# Values of effective electron mass, band gap and formation energy across crystals that contain caesium

Calculations with PBEsol in VASP give the effective electron mass, band gap and formation energy of 19 crystals that contain caesium, collected in the table.

```json
[
  {"crystal": "CsKPtC2", "structure": "P2/c", "electron mass (mₑ)": 0.3, "band gap (eV)": 1.07, "formation energy (eV/atom)": -0.0299},
  {"crystal": "Cs2AgAuO2", "structure": "Amm2", "electron mass (mₑ)": 1.0, "band gap (eV)": 1.42, "formation energy (eV/atom)": -0.8206},
  {"crystal": "Cs2Pb2I3Cl3", "structure": "Pmmm", "electron mass (mₑ)": 0.2, "band gap (eV)": 1.33, "formation energy (eV/atom)": -1.3410},
  {"crystal": "CsMgCl3", "structure": "R-3m", "electron mass (mₑ)": 0.4, "band gap (eV)": 4.98, "formation energy (eV/atom)": -2.0250},
  {"crystal": "CsKTe", "structure": "half-Heusler", "electron mass (mₑ)": 0.3, "band gap (eV)": 1.90, "formation energy (eV/atom)": -0.9863},
  {"crystal": "CsMgBi", "structure": "P4/nmm", "electron mass (mₑ)": 0.1, "band gap (eV)": 0.55, "formation energy (eV/atom)": -0.5198},
  {"crystal": "CsAgPb2Br6", "structure": "P4/mmm", "electron mass (mₑ)": 0.5, "band gap (eV)": 0.84, "formation energy (eV/atom)": -0.8470},
  {"crystal": "CsKPdF6", "structure": "F-43m", "electron mass (mₑ)": 2.7, "band gap (eV)": 2.29, "formation energy (eV/atom)": -2.1405},
  {"crystal": "CsYCdN2", "structure": "P222", "electron mass (mₑ)": 0.3, "band gap (eV)": 0.37, "formation energy (eV/atom)": -0.3104},
  {"crystal": "Cs2NaGaCl6", "structure": "R-3m", "electron mass (mₑ)": 0.7, "band gap (eV)": 3.28, "formation energy (eV/atom)": -1.6969},
  {"crystal": "Cs2PbO3", "structure": "Cmcm", "electron mass (mₑ)": 0.4, "band gap (eV)": 1.58, "formation energy (eV/atom)": -1.2927},
  {"crystal": "Cs2SnPbI4Br2", "structure": "Pmmm", "electron mass (mₑ)": 0.1, "band gap (eV)": 0.49, "formation energy (eV/atom)": -1.2086},
  {"crystal": "Cs4Pb4BrCl11", "structure": "Pm", "electron mass (mₑ)": 0.8, "band gap (eV)": 3.10, "formation energy (eV/atom)": -1.5406},
  {"crystal": "Cs2RbI3", "structure": "P-3m1", "electron mass (mₑ)": 0.3, "band gap (eV)": 3.65, "formation energy (eV/atom)": -1.6720},
  {"crystal": "CsRbSnI2Br4", "structure": "I-4m2", "electron mass (mₑ)": 0.3, "band gap (eV)": 0.56, "formation energy (eV/atom)": -1.2842},
  {"crystal": "CsRbO", "structure": "half-Heusler", "electron mass (mₑ)": 0.3, "band gap (eV)": 1.60, "formation energy (eV/atom)": -0.9943},
  {"crystal": "CsCuH2O2", "structure": "C2", "electron mass (mₑ)": 0.7, "band gap (eV)": 2.34, "formation energy (eV/atom)": -0.9948},
  {"crystal": "CsKIBr", "structure": "P4mm", "electron mass (mₑ)": 0.4, "band gap (eV)": 3.92, "formation energy (eV/atom)": -1.7392},
  {"crystal": "CsKAgBiI6", "structure": "F-43m", "electron mass (mₑ)": 0.2, "band gap (eV)": 0.61, "formation energy (eV/atom)": -0.9877}
]
```

- Crystals with a larger band gap tend to have a lower formation energy.
- The trend does not hold for Cs2AgAuO2 and Cs2SnPbI4Br2. Although the band gap of Cs2AgAuO2 is larger (1.42 eV versus 0.49 eV), its formation energy, -0.8206 eV/atom, is higher than that of Cs2SnPbI4Br2, -1.2086 eV/atom.
- The mean formation energy is -1.6509 eV/atom among the 4 crystals that contain chlorine and -1.0552 eV/atom among the others.